Point defects in crystals that contain germanium: calculated substitution energy and change in volume per atom

Listed below are 12 point defects in crystals that contain germanium, each with its substitution energy and change in volume per atom as calculated with MACE-MPA-0 in MACE 0.3.16.

| crystal | crystal structure | defect | substitution energy (eV) | change in volume (%) |
|---|---|---|---|---|
| Si2GeC | P3m1 | P-doped, cell of 36 atoms | −0.559 | 5.7 |
| Ca4GeN4 | P2_1/c | Pb-doped, cell of 36 atoms | 3.221 | 3.2 |
| Si7Ge5 | Cm | In-doped, cell of 24 atoms | 1.015 | 2.5 |
| GeSn | R3m | Sb-doped, cell of 30 atoms | 0.037 | 1.7 |
| Si3Ge4Sn | Cm | Al-doped, cell of 32 atoms | 0.113 | 0.5 |
| SiGe5N8 | Cc | C-doped, cell of 28 atoms | 2.520 | 0.5 |
| CdGeAs2 | I-42d | In-doped, cell of 40 atoms | 0.072 | 0.3 |
| ZnGeO3 | R-3 | Ga-doped, cell of 40 atoms | 0.557 | 0.3 |
| GeSnTeS | R3m | Sb-doped, cell of 28 atoms | 0.652 | 0.0 |
| Si7Ge | R3m | Co-doped, cell of 32 atoms | 1.175 | −1.0 |
| CuIrGeS4 | Imma | Si-doped, cell of 28 atoms | −0.619 | −1.3 |
| WMoSi2Ge2 | P4mm | Mn-doped, cell of 24 atoms | 0.241 | −1.3 |

No clear connection between the substitution energy and the change in volume per atom appears in these data.

All defects considered here are neutral, with energies given for atoms exchanged with the pure elements.